All values in the table below are results of calculations with PBE+D3(BJ) in CP2K. They give the maximum atomic spin moment and gap between filled and empty levels of 8 point defects in crystals that contain selenium. All calculations use structures relaxed beforehand with PBEsol.

```
crystal	crystal structure	defect	max. spin moment of an atom (μB)	gap between filled and empty levels (eV)
Al2Se3	Cc	As-doped, cell of 30 atoms	0.805	0.19
Si4SeN4O	Cm	N interstitial, cell of 31 atoms	0.801	1.31
Na3SbSe4	I-43m	As-doped, cell of 32 atoms	0.701	0.00
SrLi4Se2I2	P4/mmm	Te-doped, cell of 36 atoms	0.686	0.21
ZnSe2	Pa-3	Br-doped, cell of 24 atoms	0.652	0.10
Zn2SeS	P-4m2	Zn-on-S antisite, cell of 32 atoms	0.629	0.07
CdSeO3	Pnma	25% Sb	0.415	0.33
GeAsSe	–	As-on-Ge antisite (site 1 of 2), sheet, cell of 24 atoms	0.196	0.10
```

The gap between filled and empty levels ranges from 0.00 eV for As-doped Na3SbSe4 to 1.31 eV for the N interstitial in Si4SeN4O. Within this table, the gap between filled and empty levels and the maximum atomic spin moment show no clear relation.